**Calculated volume per atom and elastic constant C12 of crystals of space group P4/mmm that contain iridium**

The table covers 12 crystals of space group P4/mmm that contain iridium. Each row gives volume per atom and elastic constant C12 as calculated with MACE-MPA-0, using MACE.

| crystal | volume per atom (Å³) | C12 (GPa) |
|---|---|---|
| NiIrSn4 | 21.3 | 79 |
| Zr4Cu3Ir | 17.6 | 107 |
| Al2Ir | 17.0 | 72 |
| Ti4Ag3Ir | 16.9 | 131 |
| Ti4Au3Ir | 16.7 | 169 |
| TaIr2W | 15.5 | 172 |
| Ti5Ir3 | 15.1 | 181 |
| TaAlIr2 | 14.9 | 161 |
| TiIr2W | 14.9 | 127 |
| Ti4Cu3Ir | 14.6 | 142 |
| FeAuIr6 | 14.6 | 240 |
| AlGaIr2 | 13.9 | 221 |

The volume per atom ranges from 13.9 Å³ for AlGaIr2 up to 21.3 Å³ for NiIrSn4. I see a tendency for the elastic constant C12 to be lower in crystals whose volume per atom is larger.

Against this tendency, Ti4Au3Ir has a larger volume per atom than TiIr2W (16.7 Å³ against 14.9 Å³) and yet a higher elastic constant C12 (169 GPa against 127 GPa). The series Ti4Cu3Ir 14.6 Å³, Ti4Ag3Ir 16.9 Å³, Ti4Au3Ir 16.7 Å³ changes one element down a group, yet the volume per atom goes up at some steps and down at others.